## Crystals that contain barium: longitudinal speed of sound, band gap and Poisson's ratio

So what we're looking at is longitudinal speed of sound, band gap and Poisson's ratio for 6 crystals that contain barium, all calculated with PBEsol in Quantum ESPRESSO.

```
crystal          structure  longitudinal speed of sound (km/s)  band gap (eV)  Poisson's ratio
BaCO3                  R3m                               4.241           4.52           0.2863
Ba2ZrO4             I4/mmm                               5.684           3.03           0.2857
Ba3PbSe4             Pm-3m                               3.542           1.55           0.2766
BaB6                 Pm-3m                               8.698           0.00           0.1582
Ba3ZnCd2             P-3m1                               2.815           0.00           0.2406
BaFeO3    cubic perovskite                               6.666           0.00           0.2451
```

Take the 3 crystals that contain oxygen. Their mean band gap is 2.52 eV. For the remaining crystals it's 0.52 eV. So band gap and Poisson's ratio tend to rise together, and a larger band gap generally means a higher Poisson's ratio.